Results for crystals of four elements: formation energy and minimum direct gap

Calculations with PBEsol, run in VASP, provide the formation energy and minimum direct gap of the 12 crystals of four elements below.

```
crystal     structure  formation energy (eV/atom)  minimum direct gap (eV)
ScGa2InN4        P4mm                     −0.5231                    0.948
LuTa4AgO12        P-1                     −2.7959                    2.475
AlGa4As4P         R3m                     −0.3491                    0.797
La2ScGaO6      P2_1/c                     −3.2292                    4.299
Mg3Zn2GeO6         P1                     −1.9817                    2.003
Zn3CdTe3Se       Pmm2                     −0.4411                    0.910
YAlIn2N4         C2/m                     −0.6203                    1.403
KLiNb2O6          R32                     −2.5889                    1.941
Sc3AlGaN5        I4mm                     −1.4636                    0.227
MgCd2SeS2       I-4m2                     −0.8568                    1.315
Rb2CuSbBr6      P-3m1                     −1.1209                    1.506
BaSrIn2As2         Pm                     −0.6984                    0.803
```

The table places AlGa4As4P at the top in formation energy with −0.3491 eV/atom and La2ScGaO6 at the bottom with −3.2292 eV/atom. Crystals with a higher formation energy tend to have a smaller minimum direct gap, though not in every case. Against the trend, the minimum direct gap of ScGa2InN4 is larger than that of Sc3AlGaN5, 0.948 eV against 0.227 eV, although its formation energy is higher, −0.5231 eV/atom against −1.4636 eV/atom. Among the crystals that contain oxygen, 4 in number, the formation energy averages −2.6489 eV/atom. Among the rest it averages −0.7592 eV/atom.